**Table of maximum shift of a host atom, outward shift of the neighbours and defect formation energy for point defects in crystals that contain aluminium**

The table lists 20 point defects in crystals that contain aluminium. For each, it gives the maximum shift of a host atom, outward shift of the neighbours and defect formation energy. All values were calculated with PBE in VASP 6.6.1.

| crystal | crystal structure | defect | max. shift of a host atom (Å) | mean outward shift of neighbours (Å) | defect formation energy (eV) |
|---|---|---|---|---|---|
| Al2Ga2As3P | Cm | Ga-on-As antisite (site 2 of 3), cell of 32 atoms | 0.1 | 0.02 | 2.4 |
| ZrTiAl2Sb2 | F222 | Zr vacancy, cell of 35 atoms | 0.1 | −0.06 | 2.8 |
| AlGa4Sb3As2 | R3m | As vacancy (next to 1 Al and 3 Ga), cell of 29 atoms | 0.8 | −0.23 | 2.7 |
| Al6As3PN2 | P31m | Al-on-As antisite, cell of 36 atoms | 0.4 | 0.02 | 2.6 |
| TaAl10W | P312 | Ta-on-Al antisite (site 2 of 5), cell of 36 atoms | 0.0 | 0.02 | −0.4 |
| MgAlGaO4 | R3m | Ga vacancy, cell of 27 atoms | 0.5 | 0.09 | 8.1 |
| ScAl2In3N6 | P3m1 | N vacancy (next to 3 Al and 1 In), cell of 35 atoms | 0.4 | 0.13 | 3.1 |
| AlInSbP | R3m | In vacancy, cell of 27 atoms | 0.1 | −0.13 | 3.6 |
| AlRu | CsCl type | Al vacancy, cell of 31 atoms | 0.1 | −0.07 | 3.0 |
| Al6C3N2 | R-3m | N vacancy, cell of 32 atoms | 0.2 | 0.06 | 4.2 |
| AlGa5As5P | Pm | As-on-Ga antisite (site 5 of 5), cell of 24 atoms | 0.2 | 0.11 | 1.9 |
| Al3GaAs2P2 | Pmm2 | As vacancy (next to 4 Al), cell of 31 atoms | 0.5 | −0.19 | 3.8 |
| TaAl3 | I4/mmm | Ta-on-Al antisite (site 2 of 2), cell of 36 atoms | 0.0 | 0.00 | 1.1 |
| Ti4Al2CN | P-3m1 | C-on-N antisite, cell of 32 atoms | 0.0 | 0.01 | 1.6 |
| Al3AsP2 | P3m1 | P-on-Al antisite (next to 4 P), cell of 24 atoms | 0.1 | 0.00 | 2.8 |
| Sr2TaAlO6 | Fm-3m | Al-on-Ta antisite, cell of 40 atoms | 0.1 | −0.03 | 4.8 |
| Al3GaIn2N6 | P3m1 | In vacancy (site 2 of 2), cell of 35 atoms | 0.2 | 0.04 | 5.1 |
| Al8Sb3As2P3 | P3m1 | As-on-Sb antisite (site 1 of 3), cell of 48 atoms | 0.2 | −0.15 | −0.9 |
| AlFe2B2 | Cmmm | Fe-on-Al antisite, cell of 25 atoms | 0.1 | −0.07 | 0.7 |
| AlCuSe2 | I-42d | Al-on-Cu antisite, cell of 32 atoms | 0.1 | 0.06 | 2.2 |

The top value of the outward shift of the neighbours belongs to the N vacancy in ScAl2In3N6: 0.13 Å. The bottom value belongs to the As vacancy in AlGa4Sb3As2: −0.23 Å. The outward shift of the neighbours and the defect formation energy show no clear relation in this table. Group the crystals by whether they contain antimony. The 4 that do average −0.14 Å in outward shift of the neighbours. The others average 0.01 Å. Each defect is neutral. The energies assume that atoms go to or come from the pure elements.